# Calculated bulk modulus, maximum zone-centre phonon frequency without LO shift, shear modulus and elastic constant C13 for crystals that contain zinc

For 15 crystals that contain zinc, the bulk modulus, maximum zone-centre phonon frequency without LO shift, shear modulus and elastic constant C13 were calculated with MACE-MPA-0 in MACE and collected in the table below.

```
crystal      structure  bulk modulus (GPa)  max. phonon at Γ, no LO shift (cm⁻¹)  shear modulus (GPa)  C13 (GPa)
Mg2ZnBeTe4         R3m               45.94                                 478.5                 17.7         29
MgZnSi2Sb4         I-4               46.72                                 304.3                 15.8         40
Zn5TeSeS3          R3m               56.96                                 302.9                 24.3         34
Mg6ZnS7          I-4m2               58.15                                 399.4                 20.8         50
ZrZn4Sb2P2      P4/mmm               71.69                                 325.5                 24.8         55
LaZnPd2       P6_3/mmc               75.02                                 164.7                 28.9         51
ZnInCdPt          P4mm               85.53                                 198.9                 21.6         72
MgZn2Cd3O6        P31m              101.38                                 523.1                 27.7         79
La2ZnMo3O10      I-4m2              103.06                                 619.8                 38.8         72
Zn3HgO4           P3m1              107.79                                 543.9                 21.5         81
Mg3ZnGe2O8        R-3m              157.78                                 695.4                 84.7         92
ZnCuO2          P4/mmm              180.58                                 379.5                 38.7        169
Ta2ZnO6       P4_2/mnm              181.58                                 853.7                 83.5        134
Zn2Al3GaO8        R-3m              184.20                                 699.4                 90.4        103
ZnCo3Ni3Pd        P4mm              190.02                                 240.8                 86.5        161
```

Crystals with a higher elastic constant C13 tended to have a higher bulk modulus as well. An exception was ZnCuO2: its elastic constant C13 of 169 GPa was higher than the 103 GPa of Zn2Al3GaO8, yet its bulk modulus, 180.58 GPa, was lower than that of Zn2Al3GaO8, 184.20 GPa. No crystal in the table exceeded ZnCo3Ni3Pd in bulk modulus, which came to 190.02 GPa, and none fell below Mg2ZnBeTe4, at 45.94 GPa.